For 19 crystals that contain silicon, the formation energy, mean nearest-neighbour distance and density given below were calculated with MACE-MPA-0, using MACE. The mean atomic mass is not a result of the calculations. It follows from the chemical formula.

```
crystal             mean atomic mass (u)  formation energy (eV/atom)  mean nearest-neighbour distance (Å)  density (g/cm³)
SiO2 (I-4m2)                        20.0                     -2.9538                                 1.63              1.6
Si2GeN4 (Pm)                        26.4                     -0.7940                                 1.76              3.9
Mg2SiSnN4 (P2_1)                    31.4                     -0.7965                                 1.92              4.2
HfSi4GeN8 (I-4)                     34.0                     -0.8848                                 1.78              5.1
Zr2SiGeO8 (Cmm2)                    34.3                     -2.7625                                 1.89              5.2
Si4Ge (C2/m)                        37.0                      0.0041                                 2.37              2.9
V2CoNiSi8 (C2/m)                    37.0                     -0.2642                                 2.33              4.4
MgIn2SiO6 (P-6m2)                   37.8                     -2.0645                                 1.93              5.3
Na2HgSiO4 (C222_1)                  42.3                     -1.9431                                 1.89              4.7
Ti3PtSi4 (Amm2)                     56.4                     -0.5594                                 2.55              6.6
CoRuSiGe (Pmn2_1)                   65.2                     -0.3816                                 2.38              8.0
ZrSiGe2 (P3m1)                      66.1                      0.1631                                 2.48              4.5
HfCo2Si2 (I4/mmm)                   70.5                     -0.7602                                 2.37              8.7
HfTaV2Si4 (Pmmm)                    71.7                     -0.2702                                 2.54              8.1
ZrSi3Ge5Pb (Imm2)                   74.6                      0.1983                                 2.48              5.0
Hf2AlSi2 (Immm)                     88.0                     -0.6246                                 2.54              8.8
TiIrSi (P-62m)                      89.4                     -0.9532                                 2.51             10.2
CdCu2SiTe4 (I-42m)                  97.2                     -0.2105                                 2.63              5.6
PdPtSi (Pm)                        109.9                     -0.6613                                 2.45             12.5
```

- In general, the mean atomic mass is higher where the mean nearest-neighbour distance is larger.
- Ti3PtSi4 and PdPtSi are one exception. Ti3PtSi4 has the larger mean nearest-neighbour distance of the two, 2.55 Å compared with 2.45 Å, while its mean atomic mass, 56.4 u, is lower than that of PdPtSi, 109.9 u.
- ZrSiGe2 and PdPtSi differ little in mean nearest-neighbour distance, 2.48 Å compared with 2.45 Å, but considerably in mean atomic mass, 66.1 u compared with 109.9 u.
- The mean nearest-neighbour distance ranges from 1.63 Å for SiO2 to 2.63 Å for CdCu2SiTe4.

Such results leave open whether every crystal listed can be synthesized. Several are hypothetical structures.